Computed values of formation energy and volume per atom for crystals of two elements

The formation energy and volume per atom of 12 crystals of two elements were calculated with MACE-MPA-0 by means of MACE. The values are reported in the table below.

```
crystal             formation energy (eV/atom)  volume per atom (Å³)
Si9Sn (R3m)                               0.06                  21.8
DyMg2 (P6_3/mmc)                          0.04                  26.4
Si3Ge5 (P-43m)                            0.02                  22.0
Si11Ge (Cm)                               0.00                  20.8
GaP (NiAs type)                          −0.03                  17.1
Li3Cd (Cu3Au type)                       −0.17                  18.4
CoB (NiAs type)                          −0.26                   8.2
ThIr5 (P6/mmm)                           −0.41                  18.0
ZnSe (rock salt)                         −0.43                  19.2
Ni2Si (P6_3/mmc)                         −0.50                  11.0
SnO2 (P4_2/nmc)                          −1.67                  11.8
GeO2 (Pbca)                              −1.74                  10.1
```

The largest volume per atom in the table is found for DyMg2 (26.4 Å³), and the smallest volume per atom for CoB (8.2 Å³). A tendency is seen for the formation energy to increase with the volume per atom: crystals with a larger volume per atom mostly show a higher formation energy. The tendency does not hold for ZnSe and GaP. Here ZnSe has the larger volume per atom (19.2 Å³, against 17.1 Å³ for GaP), but its formation energy, −0.43 eV/atom, is lower than the −0.03 eV/atom found for GaP.